For 11 crystals with the Heusler structure, the maximum zone-centre phonon frequency without LO shift, minimum optical phonon frequency and maximum atomic spin moment were computed with PBE using the unnamed code, and the results are given in the table.

\begin{tabular}{lrrr}
\hline
crystal & max. phonon at Γ, no LO shift (cm⁻¹) & min. optical phonon at Γ (cm⁻¹) & max. spin moment of an atom (μB) \\
\hline
TiCo2Mo & 239.3 & 187 & 1.44 \\
TiAl2Co & 347.9 & 137 & 0.65 \\
MnCo2Ge & 264.3 & 211 & 2.97 \\
MnPd2Ge & 194.2 & 98 & 3.86 \\
VNi2Sb & 185.5 & 103 & 1.43 \\
MnAg2Sn & 133.2 & 95 & 4.04 \\
Ti2MnOs & 292.9 & 200 & 0.74 \\
TiAl2Pt & 315.8 & 136 & 1.33 \\
MnFe2Ge & 264.2 & 222 & 2.54 \\
Co2RuSi & 260.5 & 201 & 1.47 \\
Al2CoNi & 339.3 & 198 & 0.62 \\
\hline
\end{tabular}

At 4.04 μB, MnAg2Sn has the largest maximum atomic spin moment in the table, and Al2CoNi, at 0.62 μB, has the smallest. In most cases, a crystal with a higher maximum zone-centre phonon frequency without LO shift than another has the smaller maximum atomic spin moment of the two. Compared with VNi2Sb, MnCo2Ge has a higher maximum zone-centre phonon frequency without LO shift (264.3 cm⁻¹ versus 185.5 cm⁻¹) but a larger maximum atomic spin moment (2.97 μB versus 1.43 μB), contrary to the general pattern. In the case of MnFe2Ge and TiCo2Mo, too, the expected relation does not hold. The maximum zone-centre phonon frequency without LO shift of MnFe2Ge is higher (264.2 cm⁻¹ versus 239.3 cm⁻¹ for TiCo2Mo), but the maximum atomic spin moment of MnFe2Ge is larger (2.54 μB versus 1.44 μB). A mean maximum atomic spin moment of 2.83 μB is found for the 5 crystals that contain manganese, against 1.16 μB for all others in the table. The maximum atomic spin moment of MnCo2Ge is 2.97 μB, that of Co2RuSi is 1.47 μB, even though their maximum zone-centre phonon frequency without LO shift is nearly identical (264.3 cm⁻¹ and 260.5 cm⁻¹).